**Calculated density of states near the Fermi level, mean nearest-neighbour distance and work function for films that contain copper**

The table below lists density of states near the Fermi level, mean nearest-neighbour distance and work function for 9 films that contain copper. All values were calculated with LDA in SIESTA 5.4.2.

```
crystal              crystal structure                     film  DOS within 0.2 eV of the Fermi level (states/eV per atom)  mean nearest-neighbour distance (Å)  work function (eV)
CuO(101)                      P4_2/mmc                   12.6 Å                                                       0.58                                1.868               5.766
Ni3Cu2Ag(11-20)                      –   7 Å, Ag at the surface                                                       1.10                                2.390               4.443
Fe3Ni5Cu2(110)                       –   9 Å, Cu at the surface                                                       0.82                                2.396               4.757
Ga6Cu5Pt4(110)                       –  10 Å, Pt at the surface                                                       0.46                                2.425               5.261
NiCu4Au2(001)                        –   8 Å, Au at the surface                                                       0.39                                2.465               5.292
Cu3Sb2(111)                          –  10 Å, Sb at the surface                                                       0.33                                2.491               3.390
Cu3Sb(100)                           –   9 Å, Cu at the surface                                                       0.26                                2.518               4.570
Cu3Au(111)                  Cu3Au type                    4.3 Å                                                       0.31                                2.531               5.297
Cu3Au3Pb2Sb4(10-10)                  –  11 Å, Pb at the surface                                                       0.35                                2.680               3.933
```

Sorting by mean nearest-neighbour distance roughly reverses the order by density of states near the Fermi level. A larger mean nearest-neighbour distance mostly means a lower density of states near the Fermi level. An exception: Cu3Au3Pb2Sb4(10-10) has a larger mean nearest-neighbour distance than Cu3Sb(100) (2.680 Å, 2.518 Å), but a higher density of states near the Fermi level (0.35 states/eV per atom, 0.26 states/eV per atom). The mean nearest-neighbour distance of Fe3Ni5Cu2(110) is 2.396 Å, close to the 2.425 Å of Ga6Cu5Pt4(110). The density of states near the Fermi level is not close: 0.82 states/eV per atom for Fe3Ni5Cu2(110), 0.46 states/eV per atom for Ga6Cu5Pt4(110).